Calculated density and volume per atom for crystals of two elements

This entry collects density and volume per atom of 9 crystals of two elements. We calculated everything with PBE, using the unnamed code. The mean atomic mass is not a calculated result. It follows directly from the formula.

| crystal | structure | density (g/cm³) | mean atomic mass (u) | volume per atom (Å³) |
|---|---|---|---|---|
| B2C3 | P-6m2 | 1.60 | 11.5 | 11.96 |
| NiSi | WC type | 5.50 | 43.4 | 13.09 |
| MgH2 | C222_1 | 1.28 | 8.8 | 11.41 |
| IrSe | rock salt | 12.90 | 135.6 | 17.45 |
| TiPb2 | P6/mmm | 9.91 | 154.1 | 25.82 |
| Sn4Se3 | P4/nmm | 6.03 | 101.7 | 27.98 |
| Ti4C3 | P4/mmm | 3.34 | 32.5 | 16.16 |
| NiSi3 | Fm-3m | 4.45 | 35.7 | 13.32 |
| B5As2 | Amm2 | 3.91 | 29.1 | 12.38 |

Of all crystals in the table, IrSe has the highest density (12.90 g/cm³) and MgH2 the lowest density (1.28 g/cm³). Roughly speaking, mean atomic mass follows density: a higher density mostly goes with a higher mean atomic mass. Compare IrSe with TiPb2: density is 12.90 g/cm³ and 9.91 g/cm³, mean atomic mass is 135.6 u and 154.1 u. So IrSe has the higher density but the lower mean atomic mass. For TiPb2, the heavier atoms are outweighed by a larger volume per atom: 25.82 Å³, compared with 17.45 Å³ for IrSe. That is why TiPb2 is the less dense of the two.